Computed formation energy and density across crystals of three elements

Here are calculated values for 10 crystals of three elements, covering formation energy and density, obtained with PET-MAD-S 1.6 using UPET. The mean atomic mass given in the table is derived from the formula alone.

\begin{tabular}{lrrrr}
\hline
crystal & structure & formation energy (eV/atom) & density (g/cm³) & mean atomic mass (u) \\
\hline
SrCaMg4 & P6\_3mc & -0.132 & 2.1 & 37.5 \\
Al2CdS4 & spinel & -1.170 & 3.6 & 42.1 \\
YAl5N6 & P3m1 & -1.523 & 3.7 & 25.7 \\
AlGa4P5 & I-4 & -0.563 & 3.8 & 46.1 \\
Ga4Te3S & Cmmm & -0.316 & 5.3 & 86.7 \\
GaInSe2 & R3m & -0.452 & 5.6 & 85.6 \\
B2SbAs & P-4m2 & 0.153 & 5.7 & 54.6 \\
GaBiN2 & P3m1 & 0.252 & 7.9 & 76.7 \\
HfMo3N4 & P2/m & -0.794 & 10.4 & 65.3 \\
PdPt2Te3 & Cmc2\_1 & -0.264 & 11.0 & 146.6 \\
\hline
\end{tabular}

On the whole, a higher mean atomic mass goes along with a higher density in this set. One pair that goes against the trend is Ga4Te3S and HfMo3N4. The mean atomic mass is 86.7 u for Ga4Te3S and 65.3 u for HfMo3N4, while the density is 5.3 g/cm³ and 10.4 g/cm³, so the density of Ga4Te3S is lower despite its higher mean atomic mass. Although its atoms are heavier, Ga4Te3S is the less dense of the two because they take up more room, with a volume per atom of 27.29 Å³ against 10.46 Å³ for HfMo3N4. Since density is mean atomic mass divided by volume per atom, the larger volume accounts for it.